## Volume per atom and density of states near the Fermi level of crystals that contain chromium

We calculated the volume per atom and density of states near the Fermi level of 9 crystals that contain chromium with PBE. The calculations were run in CP2K. The results are in the table.

```
crystal    structure  volume per atom (Å³)  DOS within 0.2 eV of the Fermi level (states/eV per atom)
Cr3Ge           Cmmm                12.553                                                      0.911
CrCo          P4/mmm                10.839                                                      0.862
Cr3Mo3Ge2        R32                13.835                                                      0.713
CrW             Cmmm                14.029                                                      0.697
Cr3Ga2Mo3        R32                13.886                                                      0.668
NbCrSiC       P4/mmm                12.992                                                      0.497
CrWMo2N4       P-3m1                 9.729                                                      0.488
CrReS6          P4/m                19.540                                                      0.460
ZrCr2N3       I4/mmm                10.304                                                      0.262
```

The density of states near the Fermi level does not tell us much about the volume per atom in this table. There is no clear pattern. The highest density of states near the Fermi level belongs to Cr3Ge, with 0.911 states/eV per atom. The lowest density of states near the Fermi level belongs to ZrCr2N3, with 0.262 states/eV per atom.